Listed below are 11 point defects in crystals that contain tellurium with their maximum shift of a host atom and outward shift of the neighbours. All values were computed with PBEsol using VASP.

```
crystal      crystal structure                                                               defect  max. shift of a host atom (Å)  mean outward shift of neighbours (Å)
K4SnTe4                  P-43m                                         Te vacancy, cell of 35 atoms                           0.29                                 -0.20
CdHgTeS                   P3m1                                   S-on-Cd antisite, cell of 36 atoms                           0.39                                 -0.13
MgZn5Te3S3                P3m1                    Zn-on-Te antisite (site 3 of 3), cell of 36 atoms                           0.17                                 -0.11
Hg2TeS                  P6_3mc                                          S vacancy, cell of 31 atoms                           1.82                                 -0.12
MgCd4Te4Se                  Cm                           Cd vacancy (site 2 of 4), cell of 29 atoms                           0.34                                 -0.21
GaSb3Te2Se4                  –                    Sb vacancy (site 1 of 3), sheet, cell of 19 atoms                           0.22                                 -0.08
Bi2Te2Se                     –                           Te-on-Se antisite, sheet, cell of 35 atoms                           0.10                                  0.10
Pb2TeSe                   P4mm                 Pb vacancy (next to 4 Se and 2 Te), cell of 31 atoms                           0.19                                  0.05
PbTe                    I4/mmm  Pb vacancy, +1% biaxial strain in the (001) plane, cell of 31 atoms                           0.05                                  0.03
ZnTe                    P6_3mc                           Te vacancy (site 1 of 3), cell of 35 atoms                           1.17                                 -0.11
Mg2TeSe                 Pmn2_1                 Mg vacancy (next to 1 Se and 3 Te), cell of 31 atoms                           0.77                                 -0.35
```

Extremes of maximum shift of a host atom: maximum 1.82 Å (the S vacancy in Hg2TeS), minimum 0.05 Å (the Pb vacancy in PbTe). The table shows a broad inverse relation between maximum shift of a host atom and outward shift of the neighbours: a larger maximum shift of a host atom usually accompanies a smaller outward shift of the neighbours. Counter to this, the Te vacancy in ZnTe combines a larger maximum shift of a host atom than the Te vacancy in K4SnTe4 (1.17 Å against 0.29 Å) with a larger outward shift of the neighbours (-0.11 Å against -0.20 Å). Another exception concerns the S vacancy in Hg2TeS and the Cd vacancy in MgCd4Te4Se. Although the S vacancy in Hg2TeS has a larger maximum shift of a host atom than the Cd vacancy in MgCd4Te4Se (1.82 Å against 0.34 Å), its outward shift of the neighbours is larger: -0.12 Å against -0.21 Å.